Here are 7 point defects in crystals that contain sulfur with their outward shift of the neighbours and defect formation energy. Every value comes from an r2SCAN+D3(BJ)-ATM calculation in the unnamed plane-wave code.

```json
[
  {"crystal": "NbSnS4", "crystal structure": "P2/m", "defect": "S vacancy (next to 2 Nb and 1 Sn), cell of 23 atoms", "mean outward shift of neighbours (Å)": 0.389, "defect formation energy (eV)": 1.524},
  {"crystal": "TaMoSe2S2", "crystal structure": "P-6m2", "defect": "Se-on-Mo antisite, cell of 24 atoms", "mean outward shift of neighbours (Å)": 0.112, "defect formation energy (eV)": 5.214},
  {"crystal": "Mo2SeS3", "crystal structure": "P3m1", "defect": "S-on-Mo antisite (next to 6 S), cell of 24 atoms", "mean outward shift of neighbours (Å)": 0.055, "defect formation energy (eV)": 6.750},
  {"crystal": "Be4CdSe2S3", "crystal structure": "R3m", "defect": "Be-on-S antisite (site 1 of 3), cell of 40 atoms", "mean outward shift of neighbours (Å)": 0.046, "defect formation energy (eV)": 7.349},
  {"crystal": "TaBiS4", "crystal structure": "Cm", "defect": "Bi vacancy, cell of 35 atoms", "mean outward shift of neighbours (Å)": 0.030, "defect formation energy (eV)": 1.693},
  {"crystal": "NbMoSe2S2", "crystal structure": "P3m1", "defect": "Nb-on-Mo antisite, cell of 24 atoms", "mean outward shift of neighbours (Å)": 0.029, "defect formation energy (eV)": -0.812},
  {"crystal": "ReMo3S8", "crystal structure": "Pmm2", "defect": "S vacancy (site 1 of 4), cell of 23 atoms", "mean outward shift of neighbours (Å)": -0.017, "defect formation energy (eV)": 3.267}
]
```

The outward shift of the neighbours spans from the S vacancy in ReMo3S8, at -0.017 Å, to the S vacancy in NbSnS4, at 0.389 Å. Knowing the defect formation energy here tells you little about the outward shift of the neighbours.